Calculated values of ionisation energy and band gap for 11 films that contain cadmium are collected in the table. The calculations used PBE+D3(BJ) in GPAW. The crystal structures were relaxed beforehand with another method, PBE.

```json
[
  {"crystal": "CdTe(11-20)", "crystal structure": "wurtzite", "film": "4.7 Å", "ionisation energy (eV)": 5.51, "band gap (eV)": 2.423},
  {"crystal": "Cd3TeSeS(11-20)", "crystal structure": "P3m1", "film": "4.4 Å", "ionisation energy (eV)": 5.68, "band gap (eV)": 2.178},
  {"crystal": "MgCd2Te3(11-20)", "crystal structure": "P3m1", "film": "9.3 Å", "ionisation energy (eV)": 5.48, "band gap (eV)": 1.740},
  {"crystal": "CdS(110)", "crystal structure": "zinc blende", "film": "6.3 Å", "ionisation energy (eV)": 5.91, "band gap (eV)": 1.726},
  {"crystal": "ZnCdTe2(11-20)", "crystal structure": "P3m1", "film": "9.0 Å", "ionisation energy (eV)": 5.42, "band gap (eV)": 1.708},
  {"crystal": "In4CdAs4S(11-20)", "crystal structure": "R3m", "film": "4.3 Å", "ionisation energy (eV)": 5.19, "band gap (eV)": 1.530},
  {"crystal": "Cd2AsCl(11-20)", "crystal structure": "P3m1", "film": "6.8 Å", "ionisation energy (eV)": 5.23, "band gap (eV)": 1.037},
  {"crystal": "ZnCdO2(11-20)", "crystal structure": "R3m", "film": "6.9 Å", "ionisation energy (eV)": 5.75, "band gap (eV)": 0.932},
  {"crystal": "CdSnTe3(11-20)", "crystal structure": "R3m", "film": "8.8 Å", "ionisation energy (eV)": 4.80, "band gap (eV)": 0.751},
  {"crystal": "BaCdSbF(100)", "crystal structure": "P4/nmm", "film": "4.6 Å", "ionisation energy (eV)": 3.70, "band gap (eV)": 0.723},
  {"crystal": "CdSnP2(11-20)", "crystal structure": "R3m", "film": "8.5 Å", "ionisation energy (eV)": 5.07, "band gap (eV)": 0.567}
]
```

The ionisation energy is highest for CdS(110) (5.91 eV) and lowest for BaCdSbF(100) (3.70 eV). A tendency is clear: where the band gap is larger, the ionisation energy is mostly higher too. Compare CdTe(11-20) with CdS(110): CdTe(11-20) has the larger band gap, 2.423 eV against 1.726 eV, and still its ionisation energy (5.51 eV) is lower than that of CdS(110) (5.91 eV). The same kind of exception occurs for MgCd2Te3(11-20) against ZnCdO2(11-20). With 1.740 eV, MgCd2Te3(11-20) has the larger band gap of the two (0.932 eV for ZnCdO2(11-20)), while its ionisation energy of 5.48 eV is lower than the 5.75 eV of ZnCdO2(11-20).